The table lists the change in volume per atom and distance to the site's neighbours of 7 nitrogen-doped crystals. All values were calculated with MACE-MPA-0 in MACE 0.3.16.

<table>
<tr><th>crystal</th><th>crystal structure</th><th>defect</th><th>change in volume (%)</th><th>mean distance to neighbours (Å)</th></tr>
<tr><td>ZrSe2</td><td>P2_1/c</td><td>N-doped, cell of 24 atoms</td><td>−1.010</td><td>2.3180</td></tr>
<tr><td>MnS</td><td>R-3m</td><td>N-doped, cell of 28 atoms</td><td>−3.964</td><td>2.2050</td></tr>
<tr><td>ZnO</td><td>I4/mmm</td><td>N-doped, −0.8% biaxial strain in the (001) plane, cell of 32 atoms</td><td>−0.185</td><td>2.0799</td></tr>
<tr><td>Mg3GaInO6</td><td>R3m</td><td>N-doped, cell of 33 atoms</td><td>−0.300</td><td>1.9928</td></tr>
<tr><td>NaCu7O4</td><td>C2/m</td><td>N-doped, cell of 24 atoms</td><td>0.051</td><td>1.8289</td></tr>
<tr><td>ZrHfGe2O8</td><td>I-4</td><td>N-doped, cell of 24 atoms</td><td>0.765</td><td>1.8095</td></tr>
<tr><td>Al4Bi2O9</td><td>Pbam</td><td>N-doped, cell of 30 atoms</td><td>−0.117</td><td>1.7810</td></tr>
</table>

In this table, the change in volume per atom tends to be smaller where the distance to the site's neighbours is larger. N-doped ZrSe2 has a larger distance to the site's neighbours than N-doped MnS, at 2.3180 Å against 2.2050 Å. Yet its change in volume per atom is larger, at −1.010 % against −3.964 %. The distance to the site's neighbours ranges from 1.7810 Å for N-doped Al4Bi2O9 to 2.3180 Å for N-doped ZrSe2.